For 13 crystals of space group P6/mmm, the mean nearest-neighbour distance and density were calculated with PET-OMAD-S, using UPET, and the results are collected in the table. Unlike the other columns, the mean atomic mass needs no calculation. It is fixed by the chemical formula.

| crystal | mean nearest-neighbour distance (Å) | mean atomic mass (u) | density (g/cm³) |
|---|---|---|---|
| TaB2 | 1.996 | 68 | 12.4 |
| PtGe2 | 2.680 | 113 | 11.3 |
| SrAg5 | 2.875 | 104 | 8.3 |
| WS3 | 2.327 | 70 | 4.3 |
| In2Tl | 3.142 | 145 | 9.0 |
| Zn2Cd | 2.677 | 81 | 8.0 |
| Hf | 2.917 | 178 | 13.8 |
| Si2Sn | 2.634 | 58 | 5.0 |
| LuYCo6B4 | 2.182 | 55 | 8.8 |
| LiCu5 | 2.469 | 54 | 6.8 |
| Ta | 2.693 | 181 | 16.7 |
| AgPb2 | 3.130 | 174 | 10.9 |
| WB2 | 1.960 | 68 | 13.1 |

In most pairs of crystals, the one with the larger mean nearest-neighbour distance also has the higher mean atomic mass. The tendency does not hold for LiCu5 compared with WB2. With 2.469 Å its mean nearest-neighbour distance is larger than the 1.960 Å of WB2, while its mean atomic mass of 54 u is lower than 68 u. SrAg5 and Hf sit almost level in mean nearest-neighbour distance (2.875 Å and 2.917 Å), while their mean atomic mass values, 104 u and 178 u, are well apart. In the mean nearest-neighbour distance column, the top value is found for In2Tl and the bottom value for WB2, 3.142 Å and 1.960 Å respectively.